Crystals that contain nitrogen compared by minimum direct gaps

Calculated values of minimum direct gaps for 9 crystals that contain nitrogen are collected in the table. The calculations used r2SCAN in VASP. The crystal structures were relaxed beforehand with another method, LDA. The column of mean atomic mass follows from the formula alone.

```
crystal     structure  mean atomic mass (u)  minimum direct gap (eV)
AlGa2In3N6       P31m                  49.6                      1.1
P3N5             Imm2                  20.4                      3.8
Sc2AlIn3N6       P31m                  45.4                      2.0
SiGe5N8           I-4                  35.9                      3.1
Y6ScAlN8         C2/m                  44.8                      0.9
YGaBiN3          P3m1                  68.3                      0.8
Y6ScInN8         C2/m                  50.3                      1.1
Si3N4          P6_3/m                  20.0                      5.2
Y6ScGaN8         C2/m                  47.5                      1.0
```

The minimum direct gap and the mean atomic mass tend to move in opposite directions: a crystal whose minimum direct gap is larger usually has a lower mean atomic mass. Against the trend, the mean atomic mass of AlGa2In3N6 (49.6 u) is higher than that of Y6ScAlN8 (44.8 u), even though the minimum direct gap of AlGa2In3N6 is larger, 1.1 eV against 0.9 eV. On average, the minimum direct gap is 1.0 eV for the 4 crystals that contain yttrium and 3.0 eV for the others.